The table contains 9 boron-doped crystals that contain nitrogen. For each crystal it shows the change in volume per atom, density of states near the Fermi level and distance to the site's neighbours, calculated with PBEsol in VASP.

| crystal | crystal structure | defect | change in volume (%) | DOS within 0.4 eV of the Fermi level (states/eV per atom) | mean distance to neighbours (Å) |
|---|---|---|---|---|---|
| Zr3HfCN3 | P3m1 | B-doped, cell of 32 atoms | 0.72 | 0.27 | 2.32 |
| ZrN | rock salt | B-doped, cell of 32 atoms | 1.20 | 0.32 | 2.30 |
| Zr3HfN4 | Pm-3m | B-doped, cell of 32 atoms | 1.19 | 0.31 | 2.29 |
| ZrHf3N4 | P4/mmm | B-doped, cell of 32 atoms | 1.21 | 0.28 | 2.27 |
| Hf2TiCN2 | P3m1 | B-doped, cell of 24 atoms | 0.97 | 0.28 | 2.23 |
| TaWCN | Pmm2 | B-doped, cell of 32 atoms | 0.56 | 0.17 | 2.22 |
| Ta4CN | P-3m1 | B-doped, cell of 24 atoms | 0.69 | 0.33 | 2.20 |
| TaMoCN | R3m | B-doped, cell of 28 atoms | 0.33 | 0.35 | 2.20 |
| TiW3C2N2 | P3m1 | B-doped, cell of 32 atoms | 0.40 | 0.29 | 2.19 |

The distance to the site's neighbours is largest for B-doped Zr3HfCN3, at 2.32 Å, and smallest for B-doped TiW3C2N2, at 2.19 Å. When the crystals are compared by change in volume per atom, those with a larger change in volume per atom mostly also have a larger distance to the site's neighbours. B-doped ZrHf3N4 and B-doped Zr3HfCN3 do not follow this tendency. B-doped ZrHf3N4 has the larger change in volume per atom (1.21 % against 0.72 %), but its distance to the site's neighbours is smaller (2.27 Å against 2.32 Å). Averaged over the 4 crystals that contain zirconium, the distance to the site's neighbours is 2.29 Å. Averaged over the rest, it is 2.21 Å.